**Ionisation energy, band gap and electron affinity for a set of sheets that contain oxygen**

The table below lists the ionisation energy, band gap and electron affinity of 9 sheets that contain oxygen, all calculated with LDA in Quantum ESPRESSO. All calculations start from crystal structures that were first relaxed with r2SCAN+D3(BJ).

```
crystal	form	ionisation energy (eV)	band gap (eV)	electron affinity (eV)
ZrMo2O8	2 layers	9.09	3.17	5.92
PtO2	4 layers	7.19	1.31	5.88
BiClO	2 layers	7.67	2.53	5.15
AsPO4	2 layers	9.00	4.17	4.83
Tl2O	4 layers	5.00	0.71	4.29
SnO	3 layers	4.56	0.54	4.02
AlHO2	4 layers	5.90	4.54	1.36
ScHO2	2 layers	5.57	4.25	1.32
LiHO	5 layers	5.13	3.92	1.21
```

- A larger electron affinity generally goes along with a higher ionisation energy in this set.
- An example of an exception is provided by PtO2 and AsPO4. The electron affinity is larger for PtO2 (5.88 eV) than for AsPO4 (4.83 eV), but the ionisation energy is lower for PtO2, at 7.19 eV against 9.00 eV.
- At one end of the range stands ZrMo2O8, with an electron affinity of 5.92 eV, and at the other LiHO, with 1.21 eV.